The table lists 9 films that contain germanium. For each, the minimum direct gap and surface energy come from r2SCAN calculations run in the unnamed code.

```
crystal	crystal structure	film	minimum direct gap (eV)	surface energy (J/m²)
Ti2Pt2SiGe(11-20)	R3m	8.3 Å	0.173	2.191
GeSn4Te5(100)	I4	4.9 Å	0.574	0.262
Ge2SnO6(001)	C2/c	10.6 Å	1.928	1.499
GeN2(001)	Pa-3	9.4 Å	2.092	1.887
MgGeO3(10-11)	R-3	4.1 Å	3.751	1.326
Al2SiGeO7(010)	Cm	11.8 Å	3.765	1.895
GeO2(101)	P4_12_12	12.3 Å	3.935	0.820
LiGeBO4(100)	I-4	9.0 Å	4.172	1.704
ZrGe2O6(11-20)	P-31m	9.8 Å	4.225	1.395
```

For this set, the surface energy and the minimum direct gap appear unrelated. The surface energy ranges from 0.262 J/m² for GeSn4Te5(100) to 2.191 J/m² for Ti2Pt2SiGe(11-20). GeN2(001) and Al2SiGeO7(010) have nearly the same surface energy (1.887 J/m² and 1.895 J/m²) but clearly different minimum direct gaps (2.092 eV and 3.765 eV).